For 7 crystals that contain silicon, we calculated formation energy and volume per atom with LDA, using CP2K. The results are given in the following table. The mean atomic mass requires no calculation of the crystal. It is obtained from the formula alone.

```json
[
  {"crystal": "Zn2SiGeN4 (P2_1)", "formation energy (eV/atom)": -0.8603, "volume per atom (Å³)": 10.48, "mean atomic mass (u)": 36},
  {"crystal": "ZrSiGe (F222)", "formation energy (eV/atom)": -0.6070, "volume per atom (Å³)": 16.57, "mean atomic mass (u)": 64},
  {"crystal": "Si2GeSnN4 (I-4)", "formation energy (eV/atom)": -0.5042, "volume per atom (Å³)": 12.31, "mean atomic mass (u)": 38},
  {"crystal": "MoSi2 (P6_222)", "formation energy (eV/atom)": -0.5024, "volume per atom (Å³)": 13.01, "mean atomic mass (u)": 51},
  {"crystal": "MgZnSiGeP4 (I-4)", "formation energy (eV/atom)": -0.2977, "volume per atom (Å³)": 19.82, "mean atomic mass (u)": 39},
  {"crystal": "Si3Ge3Sn2 (Pm)", "formation energy (eV/atom)": 0.1112, "volume per atom (Å³)": 23.47, "mean atomic mass (u)": 67},
  {"crystal": "Si7Sn5 (P3m1)", "formation energy (eV/atom)": 0.1712, "volume per atom (Å³)": 24.71, "mean atomic mass (u)": 66}
]
```

The volume per atom and the formation energy tend to rise together: a larger volume per atom usually comes with a higher formation energy. Against this trend, ZrSiGe has a larger volume per atom than Si2GeSnN4 (16.57 Å³ versus 12.31 Å³), and still the formation energy of ZrSiGe is lower: −0.6070 eV/atom against −0.5042 eV/atom. Among these crystals, Si7Sn5 has the highest formation energy (0.1712 eV/atom), while Zn2SiGeN4 has the lowest (−0.8603 eV/atom).